**Results for crystals of space group Cmmm: density and maximum zone-centre phonon frequency without LO shift**

For 17 crystals of space group Cmmm we calculated density and maximum zone-centre phonon frequency without LO shift with PET-OMat-S, using UPET, and collected the results in the table. The column for mean atomic mass is taken from the formula, not from the calculations.

```
crystal	density (g/cm³)	max. phonon at Γ, no LO shift (cm⁻¹)	mean atomic mass (u)
TiSi3O8	4.1	874.6	21.7
SiGeO4	5.1	839.6	27.5
TiSiO4	4.1	830.1	23.3
AlSbSe2O2	5.3	748.8	56.4
TiNbRu2O8	5.8	703.7	39.2
HfSiN	8.8	678.7	73.5
SnTeO4	6.2	604.7	51.7
Hf3Nb2WN6	12.2	569.6	82.4
ZrMo3N4	8.6	559.2	54.4
NbSi	6.3	384.4	60.5
TiTaSi2	7.7	377.5	71.2
Ir3RuSi8	8.0	366.0	75.2
HfTi2Si3	6.3	361.7	59.7
Y2AlGaPd8	8.8	338.8	93.8
Fe7Co5Ni2	8.3	290.2	57.4
TaVSe4	6.7	277.5	91.3
CoNiPdPt	13.0	232.5	104.8
```

- Of all entries, TiSi3O8 has the highest maximum zone-centre phonon frequency without LO shift (874.6 cm⁻¹) and CoNiPdPt the lowest maximum zone-centre phonon frequency without LO shift (232.5 cm⁻¹).
- The mean atomic mass and the maximum zone-centre phonon frequency without LO shift tend to move in opposite directions: a higher mean atomic mass usually comes with a lower maximum zone-centre phonon frequency without LO shift.
- The tendency does not hold for Hf3Nb2WN6 and Fe7Co5Ni2. The mean atomic mass of Hf3Nb2WN6 is higher, at 82.4 u against 57.4 u, but its maximum zone-centre phonon frequency without LO shift is higher: 569.6 cm⁻¹ against 290.2 cm⁻¹.
- Averaged over the 6 crystals that contain oxygen, the maximum zone-centre phonon frequency without LO shift is 766.9 cm⁻¹, against 403.3 cm⁻¹ for the rest.
- Compare AlSbSe2O2 and Fe7Co5Ni2. Their mean atomic masses are nearly equal (56.4 u against 57.4 u), yet the maximum zone-centre phonon frequency without LO shift of AlSbSe2O2 is 748.8 cm⁻¹ and that of Fe7Co5Ni2 is 290.2 cm⁻¹.